Worked example: mean nearest-neighbour distance, effective electron mass, density and minimum direct gap of crystals that contain tantalum

The table lists the mean nearest-neighbour distance, effective electron mass, density and minimum direct gap of 8 crystals that contain tantalum. All values were calculated with PBEsol in VASP.

```json
[
  {"crystal": "TaNbS5", "structure": "P2/m", "mean nearest-neighbour distance (Å)": 2.290, "electron mass (mₑ)": 0.41, "density (g/cm³)": 4.016, "minimum direct gap (eV)": 0.49},
  {"crystal": "LuTaSi2O8", "structure": "I-4m2", "mean nearest-neighbour distance (Å)": 1.714, "electron mass (mₑ)": 1.75, "density (g/cm³)": 6.969, "minimum direct gap (eV)": 3.77},
  {"crystal": "ScTaSn2O6", "structure": "P4/mmm", "mean nearest-neighbour distance (Å)": 2.129, "electron mass (mₑ)": 0.23, "density (g/cm³)": 7.064, "minimum direct gap (eV)": 1.52},
  {"crystal": "TaVO4", "structure": "Cmc2_1", "mean nearest-neighbour distance (Å)": 1.937, "electron mass (mₑ)": 1.40, "density (g/cm³)": 7.177, "minimum direct gap (eV)": 0.68},
  {"crystal": "SrHfTa2O8", "structure": "Cm", "mean nearest-neighbour distance (Å)": 1.979, "electron mass (mₑ)": 1.02, "density (g/cm³)": 7.753, "minimum direct gap (eV)": 3.48},
  {"crystal": "TaAsO4", "structure": "P-4m2", "mean nearest-neighbour distance (Å)": 2.027, "electron mass (mₑ)": 0.47, "density (g/cm³)": 8.188, "minimum direct gap (eV)": 1.36},
  {"crystal": "TaPb2AsO6", "structure": "Amm2", "mean nearest-neighbour distance (Å)": 1.959, "electron mass (mₑ)": 0.42, "density (g/cm³)": 8.732, "minimum direct gap (eV)": 1.39},
  {"crystal": "TaAlPb2O6", "structure": "Fm-3m", "mean nearest-neighbour distance (Å)": 2.099, "electron mass (mₑ)": 0.26, "density (g/cm³)": 9.938, "minimum direct gap (eV)": 2.62}
]
```

The mean nearest-neighbour distance ranges from 1.714 Å for LuTaSi2O8 to 2.290 Å for TaNbS5. Sort the crystals by mean nearest-neighbour distance. The effective electron mass then mostly falls. So a larger mean nearest-neighbour distance tends to mean a smaller effective electron mass. Compare TaNbS5 and ScTaSn2O6. The mean nearest-neighbour distance is larger for TaNbS5, 2.290 Å against 2.129 Å. Still, the effective electron mass of TaNbS5 is larger, 0.41 mₑ against 0.23 mₑ. The mean nearest-neighbour distance of TaVO4 is 1.937 Å, close to the 1.959 Å of TaPb2AsO6. The effective electron mass, however, is 1.40 mₑ for TaVO4 and 0.42 mₑ for TaPb2AsO6.